Using PBEsol in VASP, we calculated the volume per atom and density of 14 elemental crystals, and the results are listed below.

| crystal | volume per atom (Å³) | density (g/cm³) |
|---|---|---|
| Na (R-3m) | 36.35 | 1.1 |
| Re (fcc) | 14.61 | 21.2 |
| As (hcp) | 18.43 | 6.8 |
| Ca (P6/mmm) | 41.21 | 1.6 |
| Os (P6_3/mmc) | 13.97 | 22.6 |
| Se (P2_12_12) | 23.51 | 5.6 |
| Ba (Fmmm) | 57.73 | 4.0 |
| Rb (Cmcm) | 86.49 | 1.6 |
| Ir (I4_1/amd) | 15.70 | 20.3 |
| Sb (Fmmm) | 25.92 | 7.8 |
| Sb (I4_1/amd) | 28.37 | 7.1 |
| Na (diamond) | 52.34 | 0.7 |
| S (P4_2/mnm) | 21.44 | 2.5 |
| Sr (Pm-3n) | 52.45 | 2.8 |

There is a general tendency for the density to be lower in crystals whose volume per atom is larger. Counterexample: Ba, volume per atom 57.73 Å³, density 4.0 g/cm³, against Na (R-3m), volume per atom 36.35 Å³, density 1.1 g/cm³. The volume per atom is larger for Ba, the density higher. Although the atoms of Ba take up more space than those of Na (R-3m), Ba is denser. This comes down to mass alone: a mean atomic mass of 137.3 u against 23.0 u. Density is mean atomic mass divided by volume per atom, and here the mass difference wins. A further exception is Sb (I4_1/amd) compared with S. Its volume per atom is larger, 28.37 Å³ against 21.44 Å³, but its density of 7.1 g/cm³ is higher than the 2.5 g/cm³ of S. Why is Sb (I4_1/amd) denser than S when its volume per atom is larger? Its mean atomic mass is 121.8 u, while that of S is 32.1 u. With density equal to mean atomic mass over volume per atom, the heavier atoms outweigh the extra volume. The largest volume per atom in the table belongs to Rb (86.49 Å³). The smallest volume per atom belongs to Os (13.97 Å³).